## Elemental crystals: calculated net spin moment per atom and density

We calculate the net spin moment per atom and density of 7 elemental crystals with AM05, using Quantum ESPRESSO, and collect the results in the table below.

```
crystal  structure  net moment per atom (μB)  density (g/cm³)
Co             fcc                      1.63              9.5
Fe             bcc                      2.16              8.6
Ni          I4/mmm                      0.60              9.4
Ni             bcc                      0.57              9.4
Co             hcp                      1.59              9.5
Co             bcc                      1.73              9.3
Co          I4/mmm                      1.74              9.3
```

You can see a tendency for the net spin moment per atom to be smaller where the density is higher. The tendency breaks for Co (fcc) and Ni (I4/mmm). With 9.5 g/cm³ against 9.4 g/cm³, the density of Co (fcc) is higher, yet its net spin moment per atom (1.63 μB) is larger than that of Ni (I4/mmm) (0.60 μB).